Band gaps for a set of crystals that contain sulfur

This table holds calculated band gaps for 14 crystals that contain sulfur. The method is B3PW91, the program PySCF 2.15.1. Before these calculations, all structures had been relaxed with r2SCAN. The mean atomic mass is not a calculated result but follows from the formula.

```
crystal,structure,mean atomic mass (u),band gap (eV)
HgPbTeS,P3m1,141.9,0.87
ZnHg2PbTe2S2,P3m1,124.1,0.99
Cd4Te3S,P-43m,108.1,1.66
ZnHgTeS,P3m1,106.4,0.80
Cd2Hg2SeS3,P3m1,100.1,0.86
Cd2TeS,P-4m2,96.1,1.59
BaS,rock salt,84.7,3.64
Cd4TeS3,P-43m,84.2,1.84
Sn2TeS3,C2,76.9,2.71
Ge3TeSeS,P3m1,76.1,1.25
CdS,wurtzite,72.2,2.32
CdS,zinc blende,72.2,2.31
La2SO2,P-3m1,68.4,4.50
Cu2S,Pn-3m,53.1,2.81
```

The mean atomic mass mostly falls as the band gap rises: a larger band gap tends to mean a lower mean atomic mass. Compare BaS with CdS (zinc blende): band gap 3.64 eV against 2.31 eV, mean atomic mass 84.7 u against 72.2 u. The band gap of BaS is larger, and still its mean atomic mass is higher. The band gap hardly differs between HgPbTeS (0.87 eV) and Cd2Hg2SeS3 (0.86 eV), while the mean atomic mass does (141.9 u against 100.1 u). The mean band gap is 0.88 eV among the 4 crystals that contain mercury and 2.46 eV among the rest. La2SO2 has the largest band gap, 4.50 eV, and ZnHgTeS the smallest, 0.80 eV.